**Calculated c-axis lattice thermal conductivity at 300 K, elastic constant C11 and elastic constant C13 across crystals of space group R-3m**

Here we compare 11 crystals of space group R-3m by their c-axis lattice thermal conductivity at 300 K, elastic constant C11 and elastic constant C13. Every value comes from a PET-OMAD-S calculation in UPET 0.3.1.

```
crystal,c-axis lattice thermal conductivity at 300 K (W/(m K)),C11 (GPa),C13 (GPa)
ScAl2InN4,8,432.6,78.27
Sc2AlIn2N5,6,370.8,92.63
Mg3ZnSn2O8,17,272.2,92.85
Zn2GaIn3O8,14,244.7,99.46
YTlS2,1,88.5,32.96
RbYS2,3,86.4,25.30
RbBiS2,1,73.4,25.68
RbLuS2,2,68.3,26.72
YTlTe2,1,62.1,25.94
RbLaSe2,2,57.7,20.95
Ba2PCl,1,55.7,20.11
```

Crystals with a higher elastic constant C11 mostly have a higher c-axis lattice thermal conductivity at 300 K as well. The trend does not hold for YTlS2 and RbLuS2. The elastic constant C11 of YTlS2 (88.5 GPa) exceeds that of RbLuS2 (68.3 GPa), while the c-axis lattice thermal conductivity at 300 K of YTlS2 (1 W/(m K)) is lower than the 2 W/(m K) of RbLuS2.